**The elastic constant C13 and Poisson's ratio of crystals that contain sulfur compared**

Consider the 10 crystals that contain sulfur in the table below, whose elastic constant C13 and Poisson's ratio have been obtained from PBEsol calculations run in VASP 6.6.1. The mean atomic mass is fixed by the formula, so it is not among the calculated results.

| crystal | structure | mean atomic mass (u) | C13 (GPa) | Poisson's ratio |
|---|---|---|---|---|
| Sc2AsS | R-3m | 49.22 | 68 | 0.234 |
| CdCuAgSiS4 | I-4 | 55.02 | 66 | 0.362 |
| Cd3Se2S | P-3m1 | 87.87 | 57 | 0.313 |
| MgCd3S4 | P-4m2 | 61.22 | 54 | 0.368 |
| In2S3 | R-3c | 65.16 | 54 | 0.359 |
| Cd2HgSe2S | I-4m2 | 102.57 | 49 | 0.372 |
| Zn3CdHgS5 | R3m | 66.94 | 47 | 0.351 |
| Cd3HgSe3S | R3m | 100.85 | 39 | 0.372 |
| Sn3Te2S | P-3m1 | 107.23 | 39 | 0.253 |
| MgCd3Te2S2 | R3m | 85.11 | 34 | 0.363 |

Of all the crystals in the table, Sc2AsS has the highest elastic constant C13, 68 GPa, and MgCd3Te2S2 the lowest, 34 GPa. As a rule, though not without exceptions, a higher elastic constant C13 goes together with a lower mean atomic mass in this table. A case that runs against it is Cd2HgSe2S, whose elastic constant C13 of 49 GPa exceeds the 34 GPa of MgCd3Te2S2, while its mean atomic mass of 102.57 u is higher than the value for MgCd3Te2S2, 85.11 u.